# Survey of bulk modulus, mean nearest-neighbour distance and density in crystals that contain germanium

Each row gives the calculated bulk modulus, mean nearest-neighbour distance and density for one of 9 crystals that contain germanium. The calculations used r2SCAN+rVV10, run in VASP.

| crystal | structure | bulk modulus (GPa) | mean nearest-neighbour distance (Å) | density (g/cm³) |
|---|---|---|---|---|
| GeSiC2 | P-6m2 | 88.24 | 1.83 | 3.417 |
| GeS | Pnma | 29.56 | 2.43 | 4.104 |
| GeSeS | P3m1 | 40.96 | 2.47 | 4.750 |
| Ge3SnO6 | R3 | 53.58 | 1.94 | 5.077 |
| ZrGeO4 | I-4m2 | 198.37 | 1.93 | 5.081 |
| Ge3Te2Se | P3m1 | 38.03 | 2.76 | 5.957 |
| GeTe | Pnma | 25.60 | 2.84 | 6.185 |
| GeSnN2 | R-3m | 165.41 | 2.29 | 7.097 |
| HfGeN2 | R-3m | 177.80 | 2.27 | 9.190 |

The bulk modulus ranges from 25.60 GPa for GeTe to 198.37 GPa for ZrGeO4. Crystals with a larger mean nearest-neighbour distance tend to have a lower bulk modulus. The trend does not hold for GeSnN2 against Ge3SnO6. Although GeSnN2 has a larger mean nearest-neighbour distance, 2.29 Å compared with 1.94 Å, its bulk modulus of 165.41 GPa is higher than the 53.58 GPa of Ge3SnO6. The mean nearest-neighbour distance hardly separates Ge3SnO6 (1.94 Å) from ZrGeO4 (1.93 Å). Their bulk moduli, 53.58 GPa and 198.37 GPa, differ distinctly.